Elemental crystals: calculated Poisson's ratio, volume per atom and Young's modulus

This table collects the Poisson's ratio, volume per atom and Young's modulus of 9 elemental crystals. Each value was calculated in GPAW with PBEsol.

| crystal | structure | Poisson's ratio | volume per atom (Å³) | Young's modulus (GPa) |
|---|---|---|---|---|
| C | P4_32_12 | 0.07 | 5.53 | 1080.10 |
| Rh | fcc | 0.25 | 13.62 | 428.09 |
| Ge | diamond | 0.22 | 22.99 | 115.55 |
| Al | P6_3/mmc | 0.34 | 16.28 | 79.98 |
| Se | P3_121 | 0.22 | 23.89 | 49.81 |
| Li | fcc | 0.32 | 20.36 | 14.84 |
| Ba | fcc | 0.27 | 58.89 | 12.03 |
| Na | bcc | 0.34 | 36.25 | 7.56 |
| Rb | I4/mmm | 0.36 | 84.88 | 2.68 |

Of all entries, Rb shows the highest Poisson's ratio and C the lowest, with values of 0.36 and 0.07. The table shows a tendency for the Poisson's ratio to be lower in crystals whose Young's modulus is higher. The trend does not hold for Al and Ba. Although the Young's modulus of Al is higher, at 79.98 GPa compared with 12.03 GPa, its Poisson's ratio is higher: 0.34 against 0.27.